Lattice parameter a, density of states near the Fermi level and density of crystals of space group Imm2 that contain nitrogen

Below you find the lattice parameter a, density of states near the Fermi level and density of 6 crystals of space group Imm2 that contain nitrogen. None of these values were measured. They were calculated with PW91 in SIESTA 5.4.2. The mean atomic mass was not computed by the program. It is simply worked out from the formula.

```
crystal   a (Å)  mean atomic mass (u)  DOS within 0.2 eV of the Fermi level (states/eV per atom)  density (g/cm³)
Hf2MoCN2  3.191                    82                                                       0.39            11.78
TaNbN2    2.915                    75                                                       0.07            11.40
TaCrN2    2.897                    65                                                       0.53            11.12
ZrHf2CN2  3.258                    81                                                       0.27            11.05
Hf2TiCN2  3.183                    74                                                       0.32            10.77
TiTaN2    2.934                    64                                                       0.68            10.22
```

Which crystal has the largest lattice parameter a? The answer is ZrHf2CN2, with 3.258 Å. The smallest lattice parameter a is found for TaCrN2, with 2.897 Å. There is a tendency in the table. Crystals with a larger lattice parameter a generally show a higher mean atomic mass. It holds for most crystals, but not necessarily for all. Here is one exception. The lattice parameter a of ZrHf2CN2 is 3.258 Å, and that of Hf2MoCN2 is 3.191 Å. So ZrHf2CN2 has the larger lattice parameter a. But the mean atomic mass of ZrHf2CN2 is lower: 81 u, compared with 82 u for Hf2MoCN2. Some crystals contain tantalum. There are 3 of them. On average, their lattice parameter a is 2.915 Å. For the others, the average is 3.211 Å.